For 11 crystals that contain cadmium, the table gives the elastic constant C11, band gap, bulk modulus and volume per atom as calculated with PBEsol in the unnamed plane-wave code.

| crystal | structure | C11 (GPa) | band gap (eV) | bulk modulus (GPa) | volume per atom (Å³) |
|---|---|---|---|---|---|
| CdPbSe2 | P4/mmm | 95 | 0.000 | 59.59 | 25.4 |
| CdP2 | I4_122 | 65 | 0.696 | 54.28 | 21.6 |
| InCdSbS | R3m | 76 | 0.000 | 47.27 | 29.8 |
| ZnCd4Te3Se2 | R3m | 71 | 0.217 | 46.42 | 30.4 |
| CdAs2 | I4_122 | 51 | 0.266 | 44.86 | 24.6 |
| Ga2CdTe4 | I-4 | 44 | 1.127 | 30.38 | 31.4 |
| Li6CdBr8 | Fm-3m | 44 | 3.200 | 25.41 | 21.7 |
| Zn4CdTeSe4 | R3m | 91 | 0.000 | 57.29 | 24.5 |
| Zn3CdSe4 | P-43m | 81 | 0.980 | 61.38 | 23.7 |
| SrCdSi | P-6m2 | 113 | 0.000 | 47.74 | 26.1 |
| Cd3SeS2 | P-3m1 | 124 | 0.000 | 79.51 | 20.5 |

For InCdSbS and SrCdSi, the bulk modulus is almost the same (47.27 GPa and 47.74 GPa), while the elastic constant C11 is 76 GPa for the first and 113 GPa for the second. Crystals with a higher bulk modulus tend to have a higher elastic constant C11 as well, though not without exception. Zn3CdSe4 and SrCdSi go against this tendency: Zn3CdSe4 has the higher bulk modulus of the two (61.38 GPa against 47.74 GPa), yet its elastic constant C11, 81 GPa, is lower than that of SrCdSi, 113 GPa. Taking the 5 crystals that contain selenium as a group, their mean elastic constant C11 is 92 GPa, against 66 GPa for all others.